For 6 crystals of space group Imm2, the Fermi velocity and density of states near the Fermi level were calculated with LDA. The calculations were done in SIESTA. The table shows the results. The crystal structures had been relaxed with PBE before these calculations. The mean atomic mass is not a calculated result. It follows directly from the chemical formula.

| crystal | mean atomic mass (u) | mean Fermi velocity (×10⁵ m/s) | DOS within 0.2 eV of the Fermi level (states/eV per atom) |
|---|---|---|---|
| FeCoNi | 57.8 | 2.36 | 1.20 |
| Fe2CoNi | 57.3 | 2.37 | 1.11 |
| CoNiPt | 104.2 | 3.04 | 1.03 |
| TaWN2 | 98.2 | 5.41 | 0.35 |
| WMoN2 | 77.0 | 5.84 | 0.53 |
| AlNiCu | 49.7 | 6.20 | 0.48 |

Among these crystals, the Fermi velocity is highest for AlNiCu, with 6.20 ×10⁵ m/s. It is lowest for FeCoNi, with 2.36 ×10⁵ m/s. The density of states near the Fermi level and the Fermi velocity seem to move in opposite directions. There may be exceptions to this. One exception can be seen when WMoN2 is compared with TaWN2. WMoN2 has the higher density of states near the Fermi level, 0.53 states/eV per atom against 0.35 states/eV per atom. But its Fermi velocity is higher, 5.84 ×10⁵ m/s against 5.41 ×10⁵ m/s. I split the table into two groups. The 3 crystals that contain cobalt have a mean Fermi velocity of 2.59 ×10⁵ m/s. For the rest, the mean is 5.82 ×10⁵ m/s.